Listed below are the change in volume per atom, substitution energy and distance to the site's neighbours of 10 tellurium-doped crystals that contain arsenic, each of them calculated at the r2SCAN level with the unnamed plane-wave code.

| crystal | crystal structure | defect | change in volume (%) | substitution energy (eV) | mean distance to neighbours (Å) |
|---|---|---|---|---|---|
| In2SbAs | P-4m2 | Te-doped, cell of 32 atoms | 2.327 | 0.293 | 2.956 |
| CuAsS | Pnma | Te-doped, cell of 24 atoms | 3.258 | 0.808 | 2.549 |
| BiAsSe | Pnma | Te-doped, cell of 24 atoms | 1.587 | 0.172 | 2.857 |
| InAs | rock salt | Te-doped, cell of 32 atoms | 1.795 | -0.444 | 2.983 |
| AlInAsP | Pmm2 | Te-doped, cell of 32 atoms | 2.295 | 1.396 | 2.794 |
| CdGeAs2 | I-42d | Te-doped, cell of 32 atoms | 2.598 | 0.659 | 2.791 |
| La6Bi3SbAs2 | C2/m | Te-doped, cell of 36 atoms | -0.391 | -1.674 | 3.343 |
| Cu3AsS4 | Pmn2_1 | Te-doped, cell of 32 atoms | 2.622 | 1.026 | 2.524 |
| Al5In2As4P3 | R3m | Te-doped, cell of 42 atoms | 1.640 | 1.566 | 2.728 |
| In8As5N3 | I-4m2 | Te-doped, cell of 32 atoms | 1.854 | -0.063 | 2.784 |

As a rough tendency, rather than a strict rule, the substitution energy is lower for those crystals whose distance to the site's neighbours is larger. An exception can be seen in Te-doped In2SbAs compared with Te-doped In8As5N3, since Te-doped In2SbAs has a larger distance to the site's neighbours (2.956 Å as opposed to 2.784 Å) but a higher substitution energy (0.293 eV as opposed to -0.063 eV). A further exception is found for Te-doped AlInAsP and Te-doped CuAsS. Of the two, Te-doped AlInAsP has the larger distance to the site's neighbours (2.794 Å against 2.549 Å), yet its substitution energy of 1.396 eV is higher than the 0.808 eV of Te-doped CuAsS. Within this set, Te-doped Al5In2As4P3 has the highest substitution energy, at 1.566 eV, whereas Te-doped La6Bi3SbAs2 has the lowest substitution energy, at -1.674 eV. The defects considered here are neutral, and their energies refer to atoms exchanged with the pure elements.